For 7 crystals of four elements, the shear moduli were calculated with PET-OMAD-S+D3(BJ) in UPET, and the results are collected below. The mean atomic mass in the table is not a result of the calculations but follows directly from the formula.

```
crystal,mean atomic mass (u),shear modulus (GPa)
AlGaInN3 (P2_1),42.3,86.2
NaVSeS (P-6m2),46.2,52.7
ScGa2In3N6 (C2/m),51.1,103.5
YBi2SbS6 (Cm),82.1,23.0
Cs2Pb2Br3Cl3 (Fmmm),102.6,8.8
ScSbTe2Se (P2_1/m),100.2,24.1
Cs4Pb4BrCl11 (Pm),91.5,9.3
```

The shear modulus ranges from 8.8 GPa for Cs2Pb2Br3Cl3 up to 103.5 GPa for ScGa2In3N6. Crystals with a higher mean atomic mass tend to have a lower shear modulus. One exception is ScGa2In3N6, which has a higher mean atomic mass than AlGaInN3 (51.1 u against 42.3 u) but a higher shear modulus (103.5 GPa against 86.2 GPa).